For 11 crystals that contain tellurium, we calculate the minimum optical phonon frequency, volume per atom and minimum direct gap with PBE, running the calculations in VASP, and collect the results in the table below.

```
crystal         structure  min. optical phonon at Γ (cm⁻¹)  volume per atom (Å³)  minimum direct gap (eV)
MgZn4Te5              R3m                            26.40                  30.5                     1.15
Cd4TeSe2S              Pm                            27.09                  30.4                     0.24
GeSnTe2              R-3m                           -62.47                  29.9                     0.29
Zn2Pb2TeSe3          Fmm2                            35.90                  32.6                     0.74
Y2TeS2             I4_1md                           -40.78                  39.3                     1.89
GeSnTe2               R3m                            56.12                  30.6                     0.56
MgCd2Te3             P3m1                            24.03                  35.6                     0.99
TeO2             P4_32_12                            57.75                  15.7                     2.87
K2Te         antifluorite                            99.05                  46.6                     2.18
La2TeO2            I4/mmm                            66.64                  22.6                     2.17
Mg2ZnCdTe4             Pm                            34.74                  33.6                     1.39
```

The largest volume per atom belongs to K2Te (46.6 Å³) and the smallest to TeO2 (15.7 Å³). We find no obvious pattern linking the volume per atom to the minimum optical phonon frequency across the table. Similar volumes per atom do not guarantee similar minimum optical phonon frequencies. Cd4TeSe2S has 30.4 Å³ and 27.09 cm⁻¹, while GeSnTe2 (R-3m) has 29.9 Å³ and -62.47 cm⁻¹. Negative numbers in the phonon column do not describe real vibrations. They represent imaginary frequencies, which reveal that the structure is unstable in this form.